## Elastic constant C44 and Poisson's ratio computed for crystals of space group R3m that contain arsenic

For this table I ran UPET 0.3.1 with PET-OMAD-S on 8 crystals of space group R3m that contain arsenic and took their elastic constant C44 and Poisson's ratio from the output.

```
crystal      C44 (GPa)  Poisson's ratio
B5Sb4As             64            0.218
Al5Sb4As            26            0.267
Al3GaAs3P           32            0.273
Ga5Sb4As            24            0.273
Ga3In2SbAs4         24            0.283
GaInAsP             28            0.292
GaIn4As5            22            0.292
In5Sb4As            18            0.293
```

There is a loose tendency for crystals with a higher elastic constant C44 to have a lower Poisson's ratio. Compare GaInAsP with Ga5Sb4As. The elastic constant C44 of GaInAsP is 28 GPa, that of Ga5Sb4As 24 GPa, but the Poisson's ratio of GaInAsP, 0.292, is higher than that of Ga5Sb4As, 0.273.

Going down the group, the elastic constant C44 falls at every step: B5Sb4As 64 GPa, Al5Sb4As 26 GPa, Ga5Sb4As 24 GPa, In5Sb4As 18 GPa. The spread in elastic constant C44 is set by B5Sb4As, at 64 GPa, and In5Sb4As, at 18 GPa. These results don't show which of the crystals can be made. Some of them exist only on paper.